Below are 7 crystals of space group P4/mmm that contain tellurium. Their Poisson's ratio, formation energy, transverse speed of sound and lattice parameter c come from r2SCAN calculations carried out in VASP.

```
crystal  Poisson's ratio  formation energy (eV/atom)  transverse speed of sound (km/s)   c (Å)
Pb2TeS            0.2573                     -0.5044                             1.930  6.2925
Pb2TeSe           0.2574                     -0.5619                             1.857  6.3711
Ge2TeS            0.1941                      0.0274                             2.870  5.7206
GeSnTe2           0.2016                     -0.0981                             2.369  6.1864
AgInTe2           0.3107                     -0.2348                             1.830  5.9689
Sn2TeS            0.2516                     -0.2359                             2.251  6.1341
Cd2TeS            0.2962                     -0.4537                             2.161  5.7893
```

Ge2TeS has the highest transverse speed of sound in the table, 2.870 km/s, and AgInTe2 the lowest, 1.830 km/s. A higher transverse speed of sound tends to go with a lower Poisson's ratio in this table. Cd2TeS and Pb2TeS go against this tendency: Cd2TeS has the higher transverse speed of sound (2.161 km/s against 1.930 km/s), yet its Poisson's ratio, 0.2962, is higher than that of Pb2TeS, 0.2573. Replacing one element by the next one down its group lowers the transverse speed of sound each time: Ge2TeS 2.870 km/s, Sn2TeS 2.251 km/s, Pb2TeS 1.930 km/s.